This log entry collects the maximum zone-centre phonon frequency without LO shift, Debye temperature, Young's modulus and Poisson's ratio of 12 crystals that contain gallium, calculated at the MACE-MPA-0 level in MACE 0.3.16.

```
crystal     structure  max. phonon at Γ, no LO shift (cm⁻¹)  elastic Debye temperature (K)  Young's modulus (GPa)  Poisson's ratio
YAl2GaO6           Cm                                 710.5                            403                     90           0.3950
YGaO3        P6_3/mmc                                 707.0                            510                    180           0.3120
YGa5N6             Cm                                 649.5                            418                    130           0.3363
ScAlGa2N4        Cmmm                                 615.8                            676                    273           0.2700
Sc2AlGaN4         I-4                                 612.2                            503                    131           0.3423
Ga2B3P5          Imm2                                 488.1                            517                    138           0.2758
Al2GaInSe6         Cm                                 386.0                            190                     32           0.2410
KGa9Co2        P6/mmm                                 300.7                            281                     76           0.2828
AlGa2InSb4         Cm                                 284.6                            226                     60           0.2859
GaRu2        P6_3/mmc                                 234.9                            274                    116           0.4247
GaInSbAs         Pmm2                                 212.4                            218                     57           0.2999
GaIn2Sb3        I-4m2                                 188.3                            196                     52           0.3029
```

On the whole, maximum zone-centre phonon frequency without LO shift and Debye temperature rise together. Where the maximum zone-centre phonon frequency without LO shift is higher, the Debye temperature is mostly higher too. An exception is YAl2GaO6 against Ga2B3P5. Its maximum zone-centre phonon frequency without LO shift is higher (710.5 cm⁻¹ against 488.1 cm⁻¹), yet its Debye temperature is lower (403 K against 517 K). Those that contain yttrium, 3 in number, average a maximum zone-centre phonon frequency without LO shift of 689.0 cm⁻¹. For the other crystals the mean is 369.2 cm⁻¹.